## Computed band gaps for crystals that contain calcium

For 10 crystals that contain calcium, I calculated the band gaps with G0W0@PBE as implemented in ABINIT. The results are collected in the following table. The structures used here are those obtained from an earlier relaxation with r2SCAN. Note on the mean atomic mass: it follows from the formula and does not depend on the calculations.

```
crystal	mean atomic mass (u)	band gap (eV)
CaTiO3 (R3m)	27.2	4.057
CaZn2O3 (P3m1)	36.5	2.390
CaMg2N2 (P-3m1)	23.3	3.180
Ca2SeS (P-4m2)	47.8	4.534
CaBrCl (Cmmm)	51.8	7.722
CaZrO3 (cubic perovskite)	35.9	4.923
CaS (rock salt)	36.1	4.202
Ca2AsI (P3m1)	70.5	2.950
CaCl2 (Pnnm)	37.0	8.460
CaMg2As2 (P-3m1)	47.7	2.108
```

In this set, the band gap is largest for CaCl2 and smallest for CaMg2As2. Within this set, the mean atomic mass and the band gap vary without any evident connection. A similar mean atomic mass does not imply a similar band gap, as CaZn2O3 and CaCl2 show: their mean atomic masses are 36.5 u and 37.0 u, their band gaps 2.390 eV and 8.460 eV.